Below are mean nearest-neighbour distance, formation energy and density of 12 crystals of three elements, calculated with r2SCAN using VASP. Mean atomic mass comes straight from the formula, not from the calculations.

```
crystal            mean nearest-neighbour distance (Å)  formation energy (eV/atom)  mean atomic mass (u)  density (g/cm³)
Cu3SbTe4 (I-42m)                                  2.60                      −0.099                 102.8             6.12
Nb12BiSb3 (Fm-3)                                  2.72                      −0.284                 105.6             9.44
Al5B2As7 (R3m)                                    2.29                      −0.295                  48.6             3.97
B3AsP2 (Cmc2_1)                                   1.97                      −0.341                  28.2             3.81
Hf2MoSi6 (I4/mmm)                                 2.64                      −0.343                  69.0             7.64
Cu2SnS3 (Cm)                                      2.30                      −0.362                  57.0             4.71
Al2CoNi (P2_1)                                    2.38                      −0.490                  42.9             6.00
ZrHf3Se8 (P-42m)                                  2.64                      −1.232                 104.9             7.35
MnNi2O4 (spinel)                                  1.92                      −1.444                  33.8             5.63
HfTiN2 (Cm)                                       2.16                      −1.971                  63.6             9.93
BaRuO3 (P6_3/mmc)                                 2.17                      −2.050                  57.3             7.19
Mg3Zr2O7 (Cmc2_1)                                 2.02                      −3.295                  30.6             4.48
```

Crystals with a higher mean atomic mass mostly have a higher density too. ZrHf3Se8 breaks the pattern relative to HfTiN2, with a higher mean atomic mass (104.9 u vs 63.6 u) but a lower density (7.35 g/cm³ vs 9.93 g/cm³).

ZrHf3Se8 has heavier atoms than HfTiN2 but is still less dense. Its atoms take up more room, 23.691 Å³ against 10.632 Å³, and with density being mean atomic mass over volume per atom, that settles it. Mean density: 8.31 g/cm³ for the 3 crystals that contain hafnium, 5.71 g/cm³ for the others. HfTiN2 has the highest density (9.93 g/cm³), B3AsP2 the lowest (3.81 g/cm³). Similar mean atomic mass does not mean similar density: Cu2SnS3 and BaRuO3 have 57.0 u and 57.3 u, but 4.71 g/cm³ and 7.19 g/cm³.